### Mean nearest-neighbour distance, band gap and work function across a set of sheets that contain sulfur

Using GPAW with WC, the mean nearest-neighbour distance, band gap and work function were calculated for 6 sheets that contain sulfur, and the results are collected in the table below.

| crystal | mean nearest-neighbour distance (Å) | band gap (eV) | work function (eV) |
|---|---|---|---|
| TaS2 | 2.4642 | 0.00 | 5.962 |
| Ti2Te3S | 2.5734 | 0.00 | 5.077 |
| FeS | 2.1583 | 0.00 | 4.869 |
| TaSnSeS3 | 2.5053 | 0.00 | 5.390 |
| Ta2Sn2Se5S3 | 2.5457 | 0.00 | 5.251 |
| TaSnS4 | 2.4816 | 0.00 | 5.500 |

The work function and the mean nearest-neighbour distance do not seem to be related in any clear way for these crystals. Of the crystals in the table, Ti2Te3S has the largest mean nearest-neighbour distance, at 2.5734 Å, and FeS has the smallest mean nearest-neighbour distance, at 2.1583 Å.